Outward shift of the neighbours and gap between filled and empty levels for a set of point defects in crystals that contain antimony

This table holds calculated outward shift of the neighbours and gap between filled and empty levels for 9 point defects in crystals that contain antimony. The calculations used LDA and were run in CP2K.

| crystal | crystal structure | defect | mean outward shift of neighbours (Å) | gap between filled and empty levels (eV) |
|---|---|---|---|---|
| Al2SbAs | P-4m2 | Sb-on-As antisite, cell of 32 atoms | 0.143 | 0.856 |
| Al2GaInSb4 | I-42m | In-on-Al antisite, cell of 32 atoms | 0.115 | 0.581 |
| Al8Sb3As2P3 | P3m1 | Sb-on-Al antisite (next to 1 As and 3 Sb), cell of 48 atoms | 0.289 | 0.506 |
| AlIn2SbP2 | Imm2 | In-on-Al antisite, cell of 30 atoms | 0.143 | 0.304 |
| AlGaSbP | R3m | Ga-on-Al antisite, cell of 28 atoms | 0.001 | 0.274 |
| Al6GaSb2As5 | R3m | As-on-Sb antisite (next to 4 Al), cell of 42 atoms | -0.139 | 0.245 |
| Ge2Sb2Te5 | P-3m1 | Sb vacancy, cell of 35 atoms | -0.032 | 0.000 |
| Al3SbAs2 | P3m1 | Al vacancy (next to 4 As), cell of 23 atoms | -0.189 | 0.000 |
| BiSb3Te3Se3 | Cm | Se-on-Sb antisite (next to 3 Se and 3 Te), cell of 30 atoms | -0.059 | 0.000 |

Crystals with a larger outward shift of the neighbours mostly have a larger gap between filled and empty levels as well. An exception: the Sb vacancy in Ge2Sb2Te5 has a larger outward shift of the neighbours than the As-on-Sb antisite in Al6GaSb2As5 (-0.032 Å against -0.139 Å), yet its gap between filled and empty levels of 0.000 eV is smaller than the 0.245 eV of the As-on-Sb antisite in Al6GaSb2As5.